### The density, formation energy and lattice parameter a of crystals of space group Pmmm

The table below gives the density, formation energy and lattice parameter a of 7 crystals of space group Pmmm, calculated with LAK in VASP. One column is not a result of the calculations at all: the mean atomic mass is given by the formula.

| crystal | density (g/cm³) | formation energy (eV/atom) | mean atomic mass (u) | a (Å) |
|---|---|---|---|---|
| Ta2Co3Ru3 | 12.7 | −0.014 | 105.24 | 3.8047 |
| Ta2Ni3Ru3 | 12.6 | −0.263 | 105.15 | 3.7496 |
| ZrHf2TiO8 | 7.0 | −3.734 | 52.01 | 3.1897 |
| HfTiO4 | 6.9 | −3.627 | 48.39 | 3.1190 |
| NbAlB4 | 5.0 | −0.313 | 27.19 | 3.0461 |
| TaAlB4 | 7.8 | −0.294 | 41.86 | 3.0261 |
| VAlB4 | 4.2 | −0.363 | 20.19 | 2.9741 |

As a rule, the crystals with a higher mean atomic mass also have a larger lattice parameter a, though the rule is not strict. The tendency does not hold everywhere. Take TaAlB4 and NbAlB4: TaAlB4 has the higher mean atomic mass, 41.86 u against 27.19 u, but its lattice parameter a of 3.0261 Å is smaller than the 3.0461 Å of NbAlB4. Do not expect every group to give a clean trend: in VAlB4 2.9741 Å, NbAlB4 3.0461 Å, TaAlB4 3.0261 Å the lattice parameter a does not rise or fall throughout.